Crystals that contain indium: computed Fermi velocity and density of states near the Fermi level

Using GPAW 26.7.0 with PBEsol+D3, the Fermi velocity and density of states near the Fermi level were calculated for 7 crystals that contain indium, and the table below gives the values. Before these calculations, all structures were relaxed with PBE. No calculation is needed for the mean atomic mass, which is given by the formula.

```
crystal          mean Fermi velocity (×10⁵ m/s)  mean atomic mass (u)  DOS within 0.2 eV of the Fermi level (states/eV per atom)
AlInBi2 (Pmmm)                            9.721                   140                                                       0.44
InCuO2 (P4mm)                             4.975                    53                                                       0.36
InAgO2 (P4/mmm)                           8.554                    64                                                       0.22
InBSbAs (Pmm2)                            6.344                    81                                                       0.48
InSb (Pmmn)                              10.023                   118                                                       0.43
GaInAsN (Pmm2)                            5.374                    68                                                       0.24
InAlSb2 (Pmm2)                            9.543                    96                                                       0.42
```

Where the density of states near the Fermi level is higher, the mean atomic mass is mostly higher too. Against this trend, InBSbAs has a higher density of states near the Fermi level than InSb (0.48 states/eV per atom and 0.43 states/eV per atom), but a mean atomic mass that is lower, 81 u as opposed to 118 u.

A mean density of states near the Fermi level of 0.44 states/eV per atom is found for the 3 crystals that contain antimony, compared with 0.32 states/eV per atom for the others. The density of states near the Fermi level spans from 0.22 states/eV per atom for InAgO2 up to 0.48 states/eV per atom for InBSbAs.